The table lists the formation energy and volume per atom of 10 crystals that contain aluminium, calculated with PBEsol in VASP 6.6.1. The mean atomic mass is not a calculated result but follows from the formula.

| crystal | formation energy (eV/atom) | mean atomic mass (u) | volume per atom (Å³) |
|---|---|---|---|
| Cr5AlSi4 (P4/mmm) | -0.11 | 39.9 | 11.903 |
| La2ScAlO6 (Pm) | -3.42 | 44.6 | 14.855 |
| TaAlO4 (Cmc2_1) | -2.79 | 45.3 | 11.866 |
| Al2Ga5InP8 (I-4) | -0.41 | 47.8 | 20.780 |
| TaNbAl6 (C2/m) | -0.38 | 54.5 | 15.622 |
| AlAgAs2P2 (C2) | -0.08 | 57.8 | 20.358 |
| AlIn3P4 (Cmce) | -0.03 | 61.9 | 19.637 |
| Al3In3Sb4As2 (P3m1) | -0.14 | 88.5 | 29.740 |
| AlW2Mo3 (Pm) | -0.02 | 113.8 | 15.350 |
| LaAlPb (I4_1md) | -0.40 | 124.4 | 27.188 |

The volume per atom and the mean atomic mass generally rise together across the table. The tendency does not hold for Al2Ga5InP8 and AlW2Mo3. Although Al2Ga5InP8 has the larger volume per atom, 20.780 Å³ compared with 15.350 Å³, its mean atomic mass of 47.8 u is lower than the 113.8 u of AlW2Mo3. Crystals that contain indium, 3 in number, average a volume per atom of 23.386 Å³. The rest average 16.735 Å³. Although TaNbAl6 and AlW2Mo3 differ little in volume per atom, with 15.622 Å³ and 15.350 Å³, the mean atomic mass is 54.5 u for TaNbAl6 and 113.8 u for AlW2Mo3. The volume per atom ranges from 11.866 Å³ for TaAlO4 to 29.740 Å³ for Al3In3Sb4As2.